The table we put together listed the density of states near the Fermi level, substitution energy and maximum atomic spin moment of 8 point defects in crystals that contain titanium, all calculated with PBEsol in the unnamed plane-wave code.

```
crystal    crystal structure                      defect  DOS within 0.4 eV of the Fermi level (states/eV per atom)  substitution energy (eV)  max. spin moment of an atom (μB)
TiCo3             Cu3Au type  Nb-doped, cell of 32 atoms                                                        1.3                     0.319                             0.212
Ti3Ni13                P-6m2  Co-doped, cell of 48 atoms                                                        1.1                     0.353                             0.633
TiFeO3                   R-3  Co-doped, cell of 40 atoms                                                        0.4                     0.491                             3.337
TiPt3             Cu3Au type  Fe-doped, cell of 32 atoms                                                        0.6                     0.578                             1.593
Ti2VPt               Heusler  Ag-doped, cell of 32 atoms                                                        1.0                     2.855                             0.794
Ti2O3                   R-3c  Mn-doped, cell of 40 atoms                                                        0.5                     2.895                             3.705
NaTiO2                   R3m  Co-doped, cell of 28 atoms                                                        0.4                     3.455                             2.012
Sr2TiFeO6             P4/mmm  In-doped, cell of 40 atoms                                                        0.1                     6.457                             2.559
```

When we lined up maximum atomic spin moment against density of states near the Fermi level, the crystals with a larger maximum atomic spin moment mostly had a lower density of states near the Fermi level, though not in every case. Mn-doped Ti2O3 and In-doped Sr2TiFeO6 were among the cases that broke the trend. With 3.705 μB, Mn-doped Ti2O3 had a maximum atomic spin moment that was larger than the 2.559 μB of In-doped Sr2TiFeO6, and still its density of states near the Fermi level of 0.5 states/eV per atom was higher than the 0.1 states/eV per atom of In-doped Sr2TiFeO6. When we split the table, the 4 crystals that contain oxygen averaged a maximum atomic spin moment of 2.903 μB and the rest one of 0.808 μB.

The defects were neutral, and their energies were for atoms exchanged with the pure elements.